This table collects 7 crystals of space group R-3 together with their band gap, density and volume per atom. The values come from calculations with PBE, run in SIESTA 5.4.2. The mean atomic mass only depends on which atoms are in the formula, so it is not part of the calculated results.

```json
[
  {"crystal": "Li8HfO6", "band gap (eV)": 5.323, "density (g/cm³)": 4.0, "volume per atom (Å³)": 9.20, "mean atomic mass (u)": 22.00},
  {"crystal": "LiNbF6", "band gap (eV)": 5.288, "density (g/cm³)": 3.1, "volume per atom (Å³)": 14.36, "mean atomic mass (u)": 26.73},
  {"crystal": "LiRuF6", "band gap (eV)": 1.049, "density (g/cm³)": 3.5, "volume per atom (Å³)": 13.05, "mean atomic mass (u)": 27.75},
  {"crystal": "LiIrF6", "band gap (eV)": 0.000, "density (g/cm³)": 5.0, "volume per atom (Å³)": 13.02, "mean atomic mass (u)": 39.14},
  {"crystal": "Li2NbBiO6", "band gap (eV)": 0.906, "density (g/cm³)": 5.7, "volume per atom (Å³)": 11.95, "mean atomic mass (u)": 41.18},
  {"crystal": "CdSnO3", "band gap (eV)": 0.709, "density (g/cm³)": 6.7, "volume per atom (Å³)": 13.79, "mean atomic mass (u)": 55.82},
  {"crystal": "Zr3CN", "band gap (eV)": 0.000, "density (g/cm³)": 6.6, "volume per atom (Å³)": 15.07, "mean atomic mass (u)": 59.94}
]
```

The mean atomic mass and the band gap tend to move in opposite directions: where the mean atomic mass is higher, the band gap is mostly smaller. CdSnO3 and LiIrF6 go against this. With 55.82 u, CdSnO3 has the higher mean atomic mass (for LiIrF6 it is 39.14 u), but the band gap of CdSnO3, 0.709 eV, is larger than that of LiIrF6, 0.000 eV.